The table that follows gathers 9 films with (0001) faces together with their mean nearest-neighbour distance, work function and surface energy. The values are not measured but calculated, with r2SCAN as implemented in the unnamed code.

| crystal | crystal structure | film | mean nearest-neighbour distance (Å) | work function (eV) | surface energy (J/m²) |
|---|---|---|---|---|---|
| MoSiSn(0001) | P3_212 | 4.7 Å | 2.5524 | 4.456 | 1.149 |
| MoPb2(0001) | P6_222 | 12.6 Å | 2.8607 | 4.138 | 0.634 |
| Te(0001) | P3_221 | 9.9 Å | 2.7731 | 4.730 | 0.371 |
| Ni3S2(0001) | R32 | 9.5 Å | 2.2098 | 5.348 | 1.445 |
| Na3Bi(0001) | P6_3/mmc | 14.0 Å | 3.2397 | 3.857 | 0.374 |
| Ti4Al3(0001) | P6_3/m | 11.2 Å | 2.7260 | 4.322 | 1.892 |
| LiAg3(0001) | P6_3/mmc | 11.7 Å | 2.8231 | 4.021 | 0.852 |
| InNi3(0001) | P6_3/mmc | 4.2 Å | 2.4644 | 4.592 | 1.504 |
| Co(0001) | hcp | 10.1 Å | 2.4231 | 4.998 | 2.277 |

- The largest work function in the table belongs to Ni3S2(0001) and the smallest to Na3Bi(0001).
- Looking down the table, I see that the crystals with a larger work function mostly show a smaller mean nearest-neighbour distance.
- A counterexample: Te(0001) (work function 4.730 eV, mean nearest-neighbour distance 2.7731 Å) and MoSiSn(0001) (work function 4.456 eV, mean nearest-neighbour distance 2.5524 Å). The work function of Te(0001) is larger, yet its mean nearest-neighbour distance is larger.